## Crystals of space group Pm-3m that contain sulfur: Young's modulus, Poisson's ratio and lattice parameter a

For 16 crystals of space group Pm-3m that contain sulfur, the table gives the Young's modulus, Poisson's ratio and lattice parameter a obtained from MACE-MPA-0 calculations in MACE.

| crystal | Young's modulus (GPa) | Poisson's ratio | a (Å) |
|---|---|---|---|
| Cd4SO3 | 109.75 | 0.3415 | 4.97 |
| Zn4Se3S | 93.37 | 0.2869 | 5.30 |
| Cd4S3O | 84.22 | 0.3315 | 5.34 |
| Mg4Se3S | 106.48 | 0.2193 | 5.44 |
| Yb4S3O | 86.97 | 0.2724 | 5.46 |
| Cd4SeS3 | 78.90 | 0.3063 | 5.57 |
| Ge4TeS3 | 87.51 | 0.2767 | 5.61 |
| Cd3PbS4 | 75.30 | 0.2973 | 5.63 |
| Li8SeS3 | 70.20 | 0.1721 | 5.81 |
| MgPb3S4 | 65.86 | 0.2932 | 5.88 |
| CdPb3S4 | 62.99 | 0.2926 | 5.91 |
| Pb4Se3S | 57.49 | 0.2881 | 6.18 |
| Pb4TeS3 | 57.54 | 0.2865 | 6.19 |
| Sr4TeS3 | 70.28 | 0.2282 | 6.25 |
| Ba3GeS4 | 63.50 | 0.2716 | 6.28 |
| Ba4Se3S | 60.37 | 0.2624 | 6.62 |

In general, a higher Young's modulus goes with a smaller lattice parameter a in this table. The tendency does not hold for Sr4TeS3 and CdPb3S4. Of the two, Sr4TeS3 has the higher Young's modulus (70.28 GPa against 62.99 GPa), while its lattice parameter a is larger: 6.25 Å against 5.91 Å. Likewise, Ba3GeS4 has a higher Young's modulus than Pb4Se3S (63.50 GPa and 57.49 GPa, respectively), but the lattice parameter a of Ba3GeS4 is larger, at 6.28 Å against 6.18 Å.